Maximum atomic spin moment and gap between filled and empty levels of point defects in crystals that contain oxygen from calculation

Using VASP 6.6.1 with HSE06, the maximum atomic spin moment and gap between filled and empty levels were calculated for 10 point defects in crystals that contain oxygen, and the table below presents them side by side. Before these calculations, the crystal structures had been relaxed with a different method, namely PBEsol.

| crystal | crystal structure | defect | max. spin moment of an atom (μB) | gap between filled and empty levels (eV) |
|---|---|---|---|---|
| ZrO2 | Ccce | Bi-doped, +2% biaxial strain in the (110) plane, cell of 24 atoms | 0.20 | 1.1 |
| MgZnO2 | P3m1 | Cu-doped, cell of 36 atoms | 0.79 | 2.8 |
| HfSiO4 | P-6m2 | P-doped, cell of 36 atoms | 0.35 | 2.4 |
| CaFeP2O7 | P-1 | Ca-on-Fe antisite, cell of 44 atoms | 3.73 | 3.8 |
| Li2TaNbO6 | R3 | Li vacancy (site 2 of 2), cell of 39 atoms | 0.16 | 0.0 |
| TiO2 | P6_222 | 16.7% N | 0.57 | 1.5 |
| ZrHfSi2O8 | I-4m2 | Si vacancy (site 2 of 2), cell of 35 atoms | 0.75 | 1.2 |
| MgZnCd2O4 | Pm | 6.25% As | 0.34 | 1.1 |
| AlInCdO4 | Cm | In vacancy, −1.6% biaxial strain in the (11-20) plane, cell of 27 atoms | 0.49 | 0.2 |
| SrTiO3 | I4/mcm | Ru-doped, cell of 40 atoms | 3.41 | 2.1 |

If we order the crystals by gap between filled and empty levels, we see that those with a larger gap between filled and empty levels mostly also have a larger maximum atomic spin moment, though not in every case. Compare P-doped HfSiO4 with the Si vacancy in ZrHfSi2O8: P-doped HfSiO4 has the larger gap between filled and empty levels, 2.4 eV against 1.2 eV, while its maximum atomic spin moment of 0.35 μB is smaller than the 0.75 μB of the Si vacancy in ZrHfSi2O8. The two ends of the table in gap between filled and empty levels are the Ca-on-Fe antisite in CaFeP2O7, with 3.8 eV, and the Li vacancy in Li2TaNbO6, with 0.0 eV, the former having the largest gap between filled and empty levels and the latter the smallest gap between filled and empty levels.